The table below gives calculated effective hole mass and band gap for 9 crystals of space group R-3 that contain oxygen, obtained with PBE as implemented in SIESTA 5.4.2. The crystal structures had been relaxed beforehand with PBEsol, not with the method used for these calculations. Please note that the mean atomic mass is fixed by the formula alone and is not one of the calculated quantities.

| crystal | hole mass (mₑ) | mean atomic mass (u) | band gap (eV) |
|---|---|---|---|
| La4ZrHf2O12 | 1.1 | 63 | 4.09 |
| MnGeO3 | 2.3 | 35 | 1.18 |
| La4Hf3O12 | 1.1 | 68 | 4.25 |
| ScGa3O6 | 2.1 | 35 | 3.31 |
| HfCdB2O6 | 1.2 | 41 | 4.06 |
| TaNbAg2O6 | 1.8 | 59 | 1.39 |
| Li2NbBiO6 | 2.1 | 41 | 1.36 |
| La4Zr2HfO12 | 1.1 | 58 | 4.07 |
| Al3InO6 | 1.9 | 29 | 3.69 |

The 4 crystals that contain hafnium have a mean effective hole mass of 1.1 mₑ. For the remaining entries the mean is 2.0 mₑ. In most cases, the entries with a larger effective hole mass are those with a smaller band gap. One counter-example is ScGa3O6, whose effective hole mass of 2.1 mₑ is larger than the 1.8 mₑ of TaNbAg2O6. Even so, its band gap is larger, at 3.31 eV compared with 1.39 eV.

Band gaps calculated with PBE are usually smaller than measured ones.